## Minimum direct gaps across crystals of two elements

For this table we took 10 crystals of two elements and ran LDA calculations in FLEUR to get their minimum direct gaps. Before any of this, the crystal structures had been relaxed with r2SCAN+D3(BJ). The mean atomic mass was simply worked out from each formula and was not part of the calculated results.

```
crystal,minimum direct gap (eV),mean atomic mass (u)
HfO2 (CdI2 type),4.8,70
NiO2 (P6_3mc),1.0,30
MoO2 (R3m),1.4,43
HgI (I4/mmm),1.8,164
TiO2 (R3m),1.1,27
PbI2 (P6_3mc),2.1,154
HgO (Pnma),1.5,108
CuI (P3m1),1.5,95
MoS2 (P6_3/mmc),1.6,53
PbI2 (CdI2 type),2.1,154
```

The largest minimum direct gap in the table belonged to HfO2 (4.8 eV), and the smallest minimum direct gap belonged to NiO2 (1.0 eV). On the whole, mean atomic mass and minimum direct gap moved together here. Where the mean atomic mass was higher, the minimum direct gap was mostly larger. Take HgI and HfO2. HgI had a higher mean atomic mass (164 u vs. 70 u) but a smaller minimum direct gap (1.8 eV vs. 4.8 eV), which went against the trend.